# Computed Young's modulus, lattice parameter a, maximum zone-centre phonon frequency without LO shift and elastic constant C12 of selected crystals of the CsCl type that contain magnesium

The table below gives the Young's modulus, lattice parameter a, maximum zone-centre phonon frequency without LO shift and elastic constant C12 of 6 crystals of the CsCl type that contain magnesium, all calculated with PET-OMat-S in UPET 0.3.1.

| crystal | Young's modulus (GPa) | a (Å) | max. phonon at Γ, no LO shift (cm⁻¹) | C12 (GPa) |
|---|---|---|---|---|
| MgAu | 86.0 | 3.305 | 188 | 68 |
| LaMg | 38.6 | 3.969 | 193 | 30 |
| MgAg | 73.5 | 3.334 | 194 | 54 |
| CeMg | 45.9 | 3.825 | 217 | 25 |
| YMg | 55.5 | 3.797 | 220 | 34 |
| LiMg | 38.8 | 3.423 | 319 | 20 |

- The maximum zone-centre phonon frequency without LO shift and the elastic constant C12 broadly move in opposite directions: where the former is higher, the latter is usually lower.
- One exception is MgAg: its maximum zone-centre phonon frequency without LO shift of 194 cm⁻¹ is higher than the 193 cm⁻¹ of LaMg, but its elastic constant C12, 54 GPa, is higher than that of LaMg, 30 GPa.
- With a maximum zone-centre phonon frequency without LO shift of 193 cm⁻¹, LaMg nearly matches MgAg (194 cm⁻¹). Its elastic constant C12 of 30 GPa, however, is clearly different from the 54 GPa of MgAg.